## Calculated defect formation energy and outward shift of the neighbours of germanium vacancies

Listed below are 12 germanium vacancies with their defect formation energy and outward shift of the neighbours. All values were computed with PBE using GPAW 26.7.0.

```json
[
  {"crystal": "Ge3C", "crystal structure": "P-4m2", "defect": "Ge vacancy (next to 4 Ge), cell of 31 atoms", "defect formation energy (eV)": -0.78, "mean outward shift of neighbours (Å)": -0.25},
  {"crystal": "Ge5Te4S", "crystal structure": "Cm", "defect": "Ge vacancy (site 2 of 5), cell of 29 atoms", "defect formation energy (eV)": 0.43, "mean outward shift of neighbours (Å)": 0.30},
  {"crystal": "Ge2SnTe3", "crystal structure": "Cm", "defect": "Ge vacancy (site 2 of 2), cell of 23 atoms", "defect formation energy (eV)": 0.49, "mean outward shift of neighbours (Å)": 0.08},
  {"crystal": "Ge", "crystal structure": "P6_3/mmc", "defect": "Ge vacancy (site 1 of 2), cell of 31 atoms", "defect formation energy (eV)": 2.14, "mean outward shift of neighbours (Å)": -0.24},
  {"crystal": "Si3Ge5", "crystal structure": "P3m1", "defect": "Ge vacancy (site 3 of 5), cell of 31 atoms", "defect formation energy (eV)": 2.25, "mean outward shift of neighbours (Å)": -0.17},
  {"crystal": "Si7Ge", "crystal structure": "Cm", "defect": "Ge vacancy, cell of 31 atoms", "defect formation energy (eV)": 3.01, "mean outward shift of neighbours (Å)": 0.39},
  {"crystal": "RuGeS", "crystal structure": "Pmn2_1", "defect": "Ge vacancy, cell of 23 atoms", "defect formation energy (eV)": 3.02, "mean outward shift of neighbours (Å)": 0.07},
  {"crystal": "Si3Ge2", "crystal structure": "R3m", "defect": "Ge vacancy (site 1 of 4), cell of 39 atoms", "defect formation energy (eV)": 3.13, "mean outward shift of neighbours (Å)": -0.22},
  {"crystal": "Si13Ge3", "crystal structure": "Cm", "defect": "Ge vacancy (site 3 of 3), cell of 31 atoms", "defect formation energy (eV)": 3.45, "mean outward shift of neighbours (Å)": -0.25},
  {"crystal": "CaRu2Ge2", "crystal structure": "I4/mmm", "defect": "Ge vacancy, cell of 24 atoms", "defect formation energy (eV)": 3.65, "mean outward shift of neighbours (Å)": -0.26},
  {"crystal": "TiPtGe", "crystal structure": "half-Heusler", "defect": "Ge vacancy, cell of 23 atoms", "defect formation energy (eV)": 3.69, "mean outward shift of neighbours (Å)": 0.03},
  {"crystal": "Ge3N4", "crystal structure": "P31c", "defect": "Ge vacancy (site 2 of 2), cell of 27 atoms", "defect formation energy (eV)": 9.03, "mean outward shift of neighbours (Å)": 0.06}
]
```

No clear relation between outward shift of the neighbours and defect formation energy appears in this table. Each defect is neutral, and its energy counts the exchanged atoms against the pure elements.